## Calculated effective hole mass, band gap, effective electron mass and volume per atom for a set of crystals that contain calcium

The table below lists the effective hole mass, band gap, effective electron mass and volume per atom of 7 crystals that contain calcium, calculated with PBEsol in GPAW.

```
crystal        structure  hole mass (mₑ)  band gap (eV)  electron mass (mₑ)  volume per atom (Å³)
CaZn3F8            Pm-3m             2.1           3.72               0.435                 11.06
CaMg2N2            P-3m1             0.5           2.13               0.217                 13.03
Ca4H7F             P-43m             0.3           0.88               0.556                 12.97
CaZn2P2            P-3m1             0.2           0.73               0.324                 18.53
CaBe2P2            P-3m1             0.3           0.64               0.422                 15.73
CaMnSeS               Cm             0.5           0.50               0.607                 20.57
Sr2CaGa3Sn3H3         R3             0.1           0.36               0.285                 20.79
```

- In this set, a larger band gap generally comes with a smaller volume per atom, although the relation is not strict.
- CaMg2N2 goes against the trend when set beside Ca4H7F. Its band gap is larger, 2.13 eV against 0.88 eV, while its volume per atom is larger, 13.03 Å³ against 12.97 Å³.
- The volume per atom ranges from 11.06 Å³ for CaZn3F8 to 20.79 Å³ for Sr2CaGa3Sn3H3.